The following table gives calculated values for the density and band gap of 10 crystals of space group R3m that contain oxygen. The calculations were carried out in the unnamed plane-wave code with PBE. Only the mean atomic mass is not a calculated quantity here, as it follows from the formula.

```json
[
  {"crystal": "AlZnInO4", "density (g/cm³)": 5.550, "mean atomic mass (u)": 39, "band gap (eV)": 1.76},
  {"crystal": "Ta2SiO3", "density (g/cm³)": 8.993, "mean atomic mass (u)": 73, "band gap (eV)": 0.00},
  {"crystal": "In3BiO3", "density (g/cm³)": 6.907, "mean atomic mass (u)": 86, "band gap (eV)": 0.37},
  {"crystal": "Zn3In4O", "density (g/cm³)": 6.577, "mean atomic mass (u)": 84, "band gap (eV)": 0.00},
  {"crystal": "K3TaO3", "density (g/cm³)": 3.098, "mean atomic mass (u)": 49, "band gap (eV)": 1.19},
  {"crystal": "Y3ScO6", "density (g/cm³)": 4.887, "mean atomic mass (u)": 41, "band gap (eV)": 2.98},
  {"crystal": "CsZnSbO3", "density (g/cm³)": 4.455, "mean atomic mass (u)": 61, "band gap (eV)": 1.93},
  {"crystal": "Hf4O7", "density (g/cm³)": 10.322, "mean atomic mass (u)": 75, "band gap (eV)": 0.90},
  {"crystal": "SrO", "density (g/cm³)": 4.925, "mean atomic mass (u)": 52, "band gap (eV)": 3.33},
  {"crystal": "H3ClO", "density (g/cm³)": 1.272, "mean atomic mass (u)": 11, "band gap (eV)": 5.48}
]
```

There is a general tendency for the mean atomic mass to be lower where the band gap is larger. The trend does not hold for SrO and AlZnInO4. Although the band gap of SrO is larger (3.33 eV compared with 1.76 eV), its mean atomic mass of 52 u is higher than the 39 u of AlZnInO4. Of the crystals in the table, 3 contain indium. Their mean band gap is 0.71 eV, whereas the remaining crystals have a mean of 2.26 eV.